**Calculated densities of states near the Fermi level of crystals of space group Amm2**

For this report I calculated the densities of states near the Fermi level of 12 crystals of space group Amm2, using rSCAN in VASP 6.6.1, and the results are gathered in the table below. All structures had first been relaxed with PBEsol, and these relaxed structures were then used for the calculations. The mean atomic mass in the table is not a calculated result, as it follows directly from the chemical formula.

```
crystal       mean atomic mass (u)  DOS within 0.2 eV of the Fermi level (states/eV per atom)
Mn3Co4Ni                     57.40                                                       1.59
CoIr3Ru2                    139.62                                                       0.96
BaSrRu2O6                    52.31                                                       0.54
Zr2VRu3Si3                   68.98                                                       0.49
Mg6SnAs                      42.43                                                       0.35
Au4SiPbBi2P2                150.31                                                       0.33
Au4SiPbSb2P2                132.86                                                       0.32
Si2Ge3Pb2C                   87.56                                                       0.28
Ni2Pt4SiGe2                 119.01                                                       0.22
NiPt5Si3                    124.26                                                       0.20
CdHgTeSe                    129.89                                                       0.19
Si2Ge3Sn2C                   65.44                                                       0.14
```

I could not find a clear connection between the density of states near the Fermi level and the mean atomic mass in these results. Looking at the density of states near the Fermi level, the two ends of the range are Mn3Co4Ni at 1.59 states/eV per atom and Si2Ge3Sn2C at 0.14 states/eV per atom. The mean density of states near the Fermi level is 0.28 states/eV per atom for the 7 crystals that contain silicon and 0.73 states/eV per atom for all the others.